This table summarises the substitution energy, distance to the site's neighbours and density of states near the Fermi level of 10 hafnium-doped crystals. The values are not measured but were calculated with r2SCAN in the unnamed code.

\begin{tabular}{lrrrrr}
\hline
crystal & crystal structure & defect & substitution energy (eV) & mean distance to neighbours (Å) & DOS within 0.4 eV of the Fermi level (states/eV per atom) \\
\hline
AlNi & CsCl type & Hf-doped, cell of 32 atoms & 3.068 & 2.6858 & 0.52 \\
La2Zn17 & R-3m & Hf-doped, cell of 38 atoms & 1.915 & 3.2319 & 0.23 \\
Ta2W2CN3 & Cmm2 & Hf-doped, cell of 32 atoms & -3.195 & 2.2514 & 0.12 \\
Ti5Nb & P6/mmm & Hf-doped, cell of 36 atoms & 0.085 & 3.0295 & 1.14 \\
InSb & Cmcm & Hf-doped, cell of 24 atoms & 0.139 & 3.1457 & 0.37 \\
Nb3Pt & Pm-3n & Hf-doped, cell of 32 atoms & -0.408 & 3.0264 & 1.01 \\
YSi2 & I4\_1/amd & Hf-doped, cell of 30 atoms & 1.628 & 3.0042 & 0.40 \\
ZrTe & WC type & Hf-doped, cell of 36 atoms & 0.557 & 2.9138 & 0.22 \\
ScNi2 & cubic Laves & Hf-doped, cell of 24 atoms & 0.120 & 2.8637 & 0.74 \\
NbRu3 & Cu3Au type & Hf-doped, cell of 32 atoms & -0.207 & 2.7813 & 1.08 \\
\hline
\end{tabular}

In these data, knowledge of the substitution energy gives little indication of the distance to the site's neighbours. Within this set, the highest substitution energy belongs to Hf-doped AlNi (3.068 eV), while the lowest substitution energy is found for Hf-doped Ta2W2CN3 (-3.195 eV).

The defects considered are neutral, and their energies refer to atoms exchanged with the pure elements.